## Volume per atom and density of states near the Fermi level of crystals that contain carbon from calculation

Calculated volume per atom and density of states near the Fermi level of 12 crystals that contain carbon are collected in the table. All values were obtained with optB88-vdW in CP2K.

| crystal | structure | volume per atom (Å³) | DOS within 0.2 eV of the Fermi level (states/eV per atom) |
|---|---|---|---|
| VWC2 | Pmm2 | 10.0 | 0.761 |
| HfTaC2 | P4/mmm | 11.8 | 0.267 |
| ZrHfC2 | R-3m | 12.8 | 0.145 |
| TiMoC | I4_1md | 13.0 | 0.708 |
| TiNbAlC | P-3m1 | 14.4 | 0.320 |
| TaSiC2 | P-4m2 | 12.5 | 0.541 |
| HfWCN | P4/mmm | 11.1 | 0.521 |
| Si5C | I-4m2 | 16.7 | 0.025 |
| HfVCN | R3m | 10.5 | 0.472 |
| NbVSiC | R3m | 13.2 | 0.910 |
| Ti3TlC | Pm-3m | 15.5 | 0.871 |
| HfTaC2 | R-3m | 11.7 | 0.278 |

Ordering the crystals by volume per atom does not produce a recognizable trend in the density of states near the Fermi level. The volume per atom is largest for Si5C (16.7 Å³) and smallest for VWC2 (10.0 Å³).